### Results for films with (11-20) faces: ionisation energy, electron affinity and band gap

For 11 films with (11-20) faces, the ionisation energy, electron affinity and band gap were computed at the PBE0@PBE level in GPAW 26.7.0 and are listed here. Structure relaxation had been done in advance, with PBEsol.

```
crystal           crystal structure    film  ionisation energy (eV)  electron affinity (eV)  band gap (eV)
Li2TaNbO6(11-20)                R-3   7.7 Å                    8.49                    3.09            5.4
LiAlO2(11-20)                  R-3m   4.2 Å                    6.93                    2.03            4.9
MgZnSe2(11-20)                 P3m1   4.1 Å                    7.32                    2.71            4.6
MgCdS2(11-20)                  P3m1   6.1 Å                    7.27                    2.98            4.3
AlGa2N3(11-20)                 P3m1   9.5 Å                    6.99                    3.14            3.8
ZnCdTe2(11-20)                  R3m   8.9 Å                    6.09                    3.02            3.1
ZnHgSeS(11-20)                  R3m   8.1 Å                    6.72                    3.90            2.8
AlGaSbAs(11-20)                 R3m   8.3 Å                    5.54                    3.55            2.0
K4ZnAs2(11-20)                 R-3m  14.2 Å                    3.65                    2.01            1.6
Ge3TeSeS(11-20)                P3m1   9.9 Å                    5.20                    3.65            1.6
TlBiTeSe(11-20)                 R3m   6.5 Å                    5.02                    3.73            1.3
```

In most cases, the crystals with the larger band gap also showed the higher ionisation energy. Comparing LiAlO2(11-20) with MgCdS2(11-20) gave an exception. LiAlO2(11-20) had a larger band gap, 4.9 eV against 4.3 eV, and still an ionisation energy that was lower, 6.93 eV against 7.27 eV.

Of the crystals in the table, Li2TaNbO6(11-20) had the highest ionisation energy (8.49 eV) and K4ZnAs2(11-20) the lowest ionisation energy (3.65 eV). The 3 crystals that contain tellurium had a mean ionisation energy of 5.44 eV, the others one of 6.61 eV.